For 17 magnesium vacancies in crystals that contain oxygen, the defect formation energy and outward shift of the neighbours given below were calculated with PBE using VASP.

| crystal | crystal structure | defect | defect formation energy (eV) | mean outward shift of neighbours (Å) |
|---|---|---|---|---|
| Mg4SnPbO8 | F-43m | Mg vacancy, cell of 27 atoms | 8.947 | 0.190 |
| MgZnGeO4 | I2_12_12_1 | Mg vacancy, cell of 27 atoms | 8.935 | 0.124 |
| MgAl2O4 | spinel | Mg vacancy, cell of 27 atoms | 8.536 | 0.111 |
| MgCu2O4 | I4_1/a | Mg vacancy, cell of 27 atoms | 8.438 | 0.149 |
| Mg2CdO3 | I-4m2 | Mg vacancy, cell of 29 atoms | 8.230 | 0.360 |
| Mg3Zn4O7 | R3m | Mg vacancy (site 2 of 3), cell of 41 atoms | 8.187 | 0.327 |
| Mg4ZnO5 | R-3m | Mg vacancy (site 1 of 2), cell of 39 atoms | 8.051 | 0.112 |
| MgZnCdO3 | P3m1 | Mg vacancy, cell of 23 atoms | 7.980 | 0.257 |
| MgZn3O4 | P3m1 | Mg vacancy, cell of 31 atoms | 7.944 | 0.215 |
| MgZnO2 | R3m | Mg vacancy (site 2 of 2), cell of 31 atoms | 7.929 | 0.240 |
| Mg5ZnO6 | C2/m | Mg vacancy (site 3 of 3), cell of 23 atoms | 7.913 | 0.121 |
| Mg2SiO4 | spinel | Mg vacancy, cell of 55 atoms | 7.896 | 0.100 |
| Mg2TiSiO6 | Cm | Mg vacancy (6-fold site), cell of 29 atoms | 7.640 | 0.065 |
| Mg3ZnO4 | Pm-3m | Mg vacancy, cell of 31 atoms | 7.281 | 0.120 |
| Mg5Zn2O7 | C2/m | Mg vacancy (site 3 of 3), cell of 41 atoms | 7.241 | 0.164 |
| Mg2ZnO3 | C2/m | Mg vacancy (site 1 of 3), cell of 35 atoms | 7.182 | 0.159 |
| Mg6ZnCdO8 | P4/mmm | Mg vacancy (site 1 of 3), cell of 31 atoms | 6.974 | 0.161 |

The table shows no clear relation between defect formation energy and outward shift of the neighbours. The defects are neutral, and their energies refer to atoms exchanged with the pure elements.